Results for point defects in crystals that contain carbon: change in volume per atom, distance to the site's neighbours and substitution energy

Below are 11 point defects in crystals that contain carbon with their change in volume per atom, distance to the site's neighbours and substitution energy. All values come from PET-MAD-S 1.6 calculations run in UPET.

<table>
<tr><th>crystal</th><th>crystal structure</th><th>defect</th><th>change in volume (%)</th><th>mean distance to neighbours (Å)</th><th>substitution energy (eV)</th></tr>
<tr><td>Ti5Al2C3</td><td>R-3m</td><td>Zn-doped, cell of 40 atoms</td><td>-0.078</td><td>2.983</td><td>0.6</td></tr>
<tr><td>Ba2Ag2CS</td><td>P-6m2</td><td>P-doped, cell of 24 atoms</td><td>2.822</td><td>2.883</td><td>-4.7</td></tr>
<tr><td>WMo3C4</td><td>Imm2</td><td>Ta-doped, cell of 32 atoms</td><td>0.638</td><td>2.240</td><td>-0.5</td></tr>
<tr><td>TaNb2C3</td><td>P-3m1</td><td>Mo-doped, cell of 24 atoms</td><td>-0.883</td><td>2.229</td><td>1.5</td></tr>
<tr><td>WMoC2</td><td>Pmm2</td><td>N-doped, cell of 32 atoms</td><td>-0.279</td><td>2.201</td><td>-0.7</td></tr>
<tr><td>V2AlC</td><td>P6_3/mmc</td><td>P-doped, cell of 32 atoms</td><td>3.814</td><td>2.188</td><td>2.0</td></tr>
<tr><td>Nb2C</td><td>CdI2 type</td><td>N-doped, cell of 27 atoms</td><td>-0.263</td><td>2.188</td><td>-1.1</td></tr>
<tr><td>ZrWCO</td><td>R3m</td><td>Ti-doped, cell of 28 atoms</td><td>-2.468</td><td>2.169</td><td>-0.2</td></tr>
<tr><td>Ge3C</td><td>R3m</td><td>Al-doped, cell of 28 atoms</td><td>-0.475</td><td>2.151</td><td>-1.5</td></tr>
<tr><td>HfSiC2</td><td>Cmc2_1</td><td>Ga-doped, +1.5% biaxial strain in the (10-10) plane, cell of 32 atoms</td><td>0.517</td><td>2.103</td><td>1.2</td></tr>
<tr><td>Ge7SnC4</td><td>Cm</td><td>P-doped, cell of 36 atoms</td><td>-0.574</td><td>1.988</td><td>0.8</td></tr>
</table>

We see no clear link between the distance to the site's neighbours and the substitution energy among these crystals.

Only neutral defects are considered. Their energies assume atoms are exchanged with the pure elements.